For 10 crystals of space group Pm we calculated the density and minimum optical phonon frequency with r2SCAN, using the unnamed code, and collected the results in the table below. No calculation went into the mean atomic mass. It is derived from the formula of each crystal.

| crystal | density (g/cm³) | mean atomic mass (u) | min. optical phonon at Γ (cm⁻¹) |
|---|---|---|---|
| Si7GeC8 | 3.60 | 23 | 167.8 |
| Sc3Al5N8 | 3.37 | 24 | 138.6 |
| Si7SnC8 | 3.89 | 26 | 127.1 |
| Si7PbC8 | 4.64 | 31 | 95.5 |
| Al3Ga2InN6 | 5.04 | 35 | 104.9 |
| Si7Sn | 3.01 | 39 | 57.9 |
| Ba2SrTi3O9 | 5.69 | 43 | -55.9 |
| Si2GeSn | 4.25 | 62 | 46.8 |
| Zn3HgS4 | 5.18 | 66 | 31.0 |
| Ga7BAs8 | 5.32 | 69 | 63.0 |

The minimum optical phonon frequency ranges from -55.9 cm⁻¹ for Ba2SrTi3O9 to 167.8 cm⁻¹ for Si7GeC8. The minimum optical phonon frequency and the mean atomic mass mostly move in opposite directions: a higher minimum optical phonon frequency usually comes with a lower mean atomic mass.

Compare Ga7BAs8 with Ba2SrTi3O9. Although Ga7BAs8 has the higher minimum optical phonon frequency (63.0 cm⁻¹, against -55.9 cm⁻¹), its mean atomic mass of 69 u is higher than the 43 u of Ba2SrTi3O9. Of the crystals in the table, 3 contain carbon. Their minimum optical phonon frequency averages 130.1 cm⁻¹, while the other crystals average 55.2 cm⁻¹. The minimum optical phonon frequency decreases steadily as one element moves down its group of the periodic table: Si7GeC8 167.8 cm⁻¹, Si7SnC8 127.1 cm⁻¹, Si7PbC8 95.5 cm⁻¹.

In the phonon table, a negative frequency stands for an imaginary one. If you see such a value, the structure is not stable in the form given here.